Here we list density and band gap for 11 crystals that contain gallium. The calculations used LAK and were run in VASP 6.6.1.

```
crystal     structure  density (g/cm³)  band gap (eV)
GaIr        CsCl type           15.260          0.000
ZrGa3      Cu3Au type            6.982          0.000
Ga4InN5         I-4m2            6.117          1.547
ScGa3      Cu3Au type            5.965          0.000
GaInAsN            Pm            5.699          0.000
AlGaInN3         Imm2            5.549          1.786
SrTiGa2O6         R32            5.440          2.121
GaAlAs2          R-3m            5.321          0.000
GaInAs2           R3m            5.152          0.190
AlGa3Sb4        P-43m            4.893          0.535
Mg10GaTl           C2            3.251          0.000
```

Among these crystals, the density of GaIr is highest, at 15.260 g/cm³. The density of Mg10GaTl is lowest, at 3.251 g/cm³. Knowing the density of a crystal here does not help predict its band gap.